For 7 sheets that contain sulfur, the table gives the ionisation energy and minimum direct gap as calculated with LDA in VASP 6.6.1. The crystal structures had been relaxed with rev-vdW-DF2 beforehand.

| crystal | form | ionisation energy (eV) | minimum direct gap (eV) |
|---|---|---|---|
| GeSnS3 | 2 layers | 5.7 | 1.414 |
| GeS | 2 layers | 5.1 | 1.376 |
| PdS2 | 3 layers | 5.2 | 0.988 |
| Ge4SeS3 | single layer | 4.8 | 1.162 |
| Ge2SeS | single layer | 4.8 | 1.266 |
| Ge4Te2SeS | single layer | 4.7 | 0.744 |
| GePbS3 | 2 layers | 6.1 | 1.780 |

Crystals with a higher ionisation energy mostly have a larger minimum direct gap as well. An exception: PdS2, with a higher ionisation energy than Ge2SeS (5.2 eV against 4.8 eV), has a minimum direct gap of 0.988 eV, which is smaller than the 1.266 eV of Ge2SeS. Mean minimum direct gap: 1.057 eV for the 3 crystals that contain selenium, 1.389 eV for the rest. In the table, GePbS3 has the largest minimum direct gap, at 1.780 eV, and Ge4Te2SeS has the smallest minimum direct gap, at 0.744 eV.